### Table of birefringence, volume per atom and elastic constant C44 for crystals that contain strontium

Each of the 10 crystals that contain strontium in the table was calculated with PBEsol in VASP, and the columns give the birefringence, volume per atom and elastic constant C44 that came out.

```
crystal           structure  birefringence, extraordinary less ordinary index  volume per atom (Å³)  C44 (GPa)
SrTi2PbO6             Fm-3m                                             0.000                  11.9     107.06
Sr2HfTiO6              P4mm                                            -0.068                  12.9      83.24
BaSrF4               P4/mmm                                             0.003                  17.8      27.97
BaSrTi2O6             Fm-3m                                             0.000                  12.3     121.29
SrSiO3     cubic perovskite                                             0.000                   9.8     222.86
BaSrF4                 R-3m                                             0.000                  17.6      30.66
Sr2ZrSnO6            P4/mmm                                            -0.002                  13.8      78.40
SrSb2O6               P-31m                                            -0.182                  14.6      40.84
Sr2ScTaO6             Fm-3m                                             0.000                  13.2      83.79
Sr2CaSe3              P-3m1                                             0.003                  28.3      38.87
```

A smaller volume per atom is usually found in the crystals with a higher elastic constant C44, although not in every case. Compare BaSrTi2O6 with SrTi2PbO6. Although BaSrTi2O6 has a higher elastic constant C44 (121.29 GPa versus 107.06 GPa), its volume per atom is larger (12.3 Å³ versus 11.9 Å³).